The following table contains the calculated change in volume per atom and distance to the site's neighbours for 11 point defects in crystals that contain silicon. All values were obtained with MACE-MPA-0 in MACE 0.3.16.

```
crystal     crystal structure                      defect  change in volume (%)  mean distance to neighbours (Å)
NiSi                    P2_13                      25% Ge                   4.0                             2.46
Si5GeN8                    Pm                      10% Sb                   4.0                             1.96
V3Si                    Pm-3n                      25% Zn                   1.7                             2.61
Hf2ZnCuSi4              P-4m2  Cd-doped, cell of 32 atoms                   1.5                             2.64
ZrSiC2                    R3m  Al-doped, cell of 28 atoms                   1.4                             2.19
ZnGa2SiAs4              I-42m  Cd-doped, cell of 40 atoms                   1.4                             2.63
Si3N4                   I-43d                     6.25% C                   1.0                             1.80
Si3As4                   P31c  Ga-doped, cell of 28 atoms                   0.6                             2.49
WSiC2                    P3m1   B-doped, cell of 36 atoms                   0.5                             1.96
SiGe3                    P3m1   P-doped, cell of 32 atoms                  -0.5                             2.45
FeSi                    P2_13                       25% P                  -3.1                             2.51
```

No clear relation between the distance to the site's neighbours and the change in volume per atom was found in this table. With 2.64 Å, Cd-doped Hf2ZnCuSi4 showed the largest distance to the site's neighbours of all entries. At the other end, the distance to the site's neighbours of Si3N4 with 6.25% C was 1.80 Å.